## Crystals that contain selenium compared by net spin moment per atom and volume per atom

The table below lists the net spin moment per atom and volume per atom of 6 crystals that contain selenium, as calculated with PBEsol in GPAW 26.7.0. No calculation enters the mean atomic mass, which is determined by the formula of each crystal.

```
crystal	structure	net moment per atom (μB)	mean atomic mass (u)	volume per atom (Å³)
NbCrSe2O10	P4	0.135	33	12.1
V3MoSe8	C2/m	0.282	73	18.5
FeMo6Se8	R-3	0.239	84	19.0
TiCrCuSe4	Ima2	0.424	68	19.7
NbCrSe4	Cmmm	0.437	77	21.3
Mn2SeS	P3m1	2.450	55	22.9
```

For most pairs of crystals in the table, the one with the larger volume per atom also has the larger net spin moment per atom. An exception is FeMo6Se8 compared with V3MoSe8: its volume per atom is larger, 19.0 Å³ against 18.5 Å³, yet its net spin moment per atom, 0.239 μB, is smaller than the 0.282 μB of V3MoSe8. Of all entries, the volume per atom is largest for Mn2SeS and smallest for NbCrSe2O10, the values being 22.9 Å³ and 12.1 Å³ respectively.